The following values of mean nearest-neighbour distance and formation energy were calculated for 10 crystals that contain tin with PET-OMAD-S, using UPET 0.3.1.

| crystal | structure | mean nearest-neighbour distance (Å) | formation energy (eV/atom) |
|---|---|---|---|
| GeSn | NiAs type | 2.8714 | 0.1468 |
| Ge3Sn3N8 | R3 | 1.8936 | 0.0887 |
| Si4SnC5 | P3m1 | 1.9026 | 0.0413 |
| Si5Sn3 | Pm | 2.4364 | 0.1138 |
| GeSnC | P3m1 | 2.1720 | 0.6156 |
| Ge4SnPb5C2 | C2 | 2.5070 | 0.7281 |
| Cu5PdSn6 | P-3m1 | 2.5953 | -0.1461 |
| Si4GeSnP8 | Pm | 2.2774 | 0.0784 |
| MgCu2SnS4 | I-4 | 2.3176 | -0.6318 |
| Cs2SnPbBrCl5 | P4/mmm | 3.0116 | -1.4858 |

The highest formation energy in the table belongs to Ge4SnPb5C2, at 0.7281 eV/atom. The lowest formation energy belongs to Cs2SnPbBrCl5, at -1.4858 eV/atom. The formation energy varies without clear dependence on the mean nearest-neighbour distance in this table. Crystals that contain germanium, 5 in number, average a formation energy of 0.3315 eV/atom. The rest average -0.4217 eV/atom.